# Calculated change in volume per atom and substitution energy, tungsten-doped crystals

Calculated values of change in volume per atom and substitution energy for 7 tungsten-doped crystals are given below. All runs used r2SCAN in the unnamed plane-wave code.

| crystal | crystal structure | defect | change in volume (%) | substitution energy (eV) |
|---|---|---|---|---|
| CrB | Cmcm | W-doped, cell of 24 atoms | 2.546 | 0.3 |
| Co | fcc | W-doped, cell of 27 atoms | 1.632 | 1.4 |
| GaP | zinc blende | W-doped, cell of 32 atoms | 0.383 | 3.1 |
| Pd | fcc | W-doped, cell of 27 atoms | -0.040 | -1.3 |
| Mo3Se4 | R-3 | W-doped, cell of 28 atoms | -0.097 | 0.5 |
| TaMoCN | P3m1 | W-doped, cell of 32 atoms | -0.437 | 0.5 |
| TaAl3 | I4/mmm | W-doped, cell of 36 atoms | -0.630 | 0.8 |

No clear relation between the change in volume per atom and the substitution energy was seen in this table. At the top of the range for substitution energy stood W-doped GaP with 3.1 eV, and at the bottom stood W-doped Pd with -1.3 eV. The defect energies were calculated for neutral defects, with atoms exchanged with the pure elements.